The calculations used PBEsol as implemented in VASP. They were carried out for 10 crystals that contain arsenic. The table gives the resulting minimum optical phonon frequency, maximum zone-centre phonon frequency without LO shift, volume per atom and bulk modulus.

\begin{tabular}{lrrrr}
\hline
crystal & min. optical phonon at Γ (cm⁻¹) & max. phonon at Γ, no LO shift (cm⁻¹) & volume per atom (Å³) & bulk modulus (GPa) \\
\hline
B3Sb2As (Imm2) & 122 & 671 & 16.416 & 115.5 \\
B2SbAs (P3m1) & 105 & 671 & 15.755 & 119.5 \\
NiAsSe (P2\_13) & 100 & 253 & 16.096 & 120.6 \\
Na3AsS4 (I-43m) & 78 & 393 & 21.320 & 26.8 \\
AlGa2As2N (I-4m2) & 71 & 456 & 18.405 & 90.6 \\
Al5SbAs4 (I-4m2) & 57 & 374 & 24.119 & 67.8 \\
AlGa2SbAs2 (Pmn2\_1) & 44 & 356 & 24.636 & 62.1 \\
Ga4Sb2AsP (Cm) & 44 & 341 & 24.708 & 62.5 \\
In4SbAs2P (Cm) & 36 & 299 & 29.019 & 53.7 \\
Al8BiAs7 (Pmm2) & 33 & 375 & 23.902 & 67.6 \\
\hline
\end{tabular}

Crystals with a larger volume per atom mostly have a lower minimum optical phonon frequency. Ga4Sb2AsP does not fit this pattern when set beside Al8BiAs7. Its volume per atom is larger, 24.708 Å³ against 23.902 Å³. Its minimum optical phonon frequency is higher, 44 cm⁻¹ against 33 cm⁻¹. The volume per atom ranges from 15.755 Å³ for B2SbAs to 29.019 Å³ for In4SbAs2P.